Calculated with PBE in GPAW, the ionisation energy, mean nearest-neighbour distance, minimum direct gap and surface energy of 9 films with (11-20) faces are summarized in the following table.

```
crystal	crystal structure	film	ionisation energy (eV)	mean nearest-neighbour distance (Å)	minimum direct gap (eV)	surface energy (J/m²)
HfSiC2(11-20)	R3m	9.9 Å	3.71	1.9417	0.9	1.3
CaCuP(11-20)	P6_3/mmc	4.0 Å	3.84	2.4361	1.0	1.0
Li2CdSiGe2(11-20)	R3m	4.3 Å	3.91	2.5430	0.5	0.4
SiC2(11-20)	P3m1	5.9 Å	5.07	1.6262	0.5	1.3
CuCl(11-20)	wurtzite	7.7 Å	5.10	2.2772	1.4	0.0
Ga2SiTe(11-20)	P3m1	4.1 Å	5.22	2.4688	1.6	0.4
Tl3ICl2(11-20)	P-6m2	6.9 Å	5.41	3.0610	2.4	0.1
Al2AsP(11-20)	R3m	7.9 Å	5.55	2.3805	1.6	0.8
MgZn2CdS4(11-20)	P3m1	7.9 Å	6.15	2.3445	2.4	0.4
```

Of the crystals in the table, 4 contain silicon. Their mean minimum direct gap is 0.9 eV, whereas that of the others is 1.8 eV. With few exceptions, the ionisation energy is higher where the minimum direct gap is larger. Exceptions do occur. CaCuP(11-20) has a larger minimum direct gap than SiC2(11-20) (1.0 eV against 0.5 eV), yet its ionisation energy is lower (3.84 eV against 5.07 eV).